Computed density, volume per atom and density of states near the Fermi level for crystals of space group C2/m

For 14 crystals of space group C2/m, the density, volume per atom and density of states near the Fermi level come from calculations with LDA in CP2K 2026.2. The table collects them.

```
crystal       density (g/cm³)  volume per atom (Å³)  DOS within 0.2 eV of the Fermi level (states/eV per atom)
Bi                       10.9                31.813                                                      0.579
NiCu5                     9.6                10.885                                                      0.401
CoGe                      8.7                12.508                                                      0.532
MoAs2                     8.4                16.283                                                      0.339
Cd2TeSe                   7.4                24.320                                                      0.261
HgSe3N                    7.3                20.448                                                      0.381
Al3Ni2Cu3                 6.9                11.766                                                      0.324
Ga2Sb2Te3Se3              6.2                26.656                                                      0.263
Sb4As3I3                  6.2                29.299                                                      0.445
MoP2                      6.2                14.169                                                      0.218
In4Te3S3                  5.9                26.358                                                      0.178
TiSnSe4                   5.9                22.599                                                      0.346
CrMoB8                    5.1                 7.698                                                      0.104
SiGeSn                    5.0                24.278                                                      0.053
```

At the top of the range in volume per atom is Bi, with 31.813 Å³. At the bottom is CrMoB8, with 7.698 Å³. The density of states near the Fermi level does not follow the volume per atom in any clear way here. The 3 crystals that contain molybdenum have a mean volume per atom of 12.717 Å³. The others have a mean of 21.903 Å³.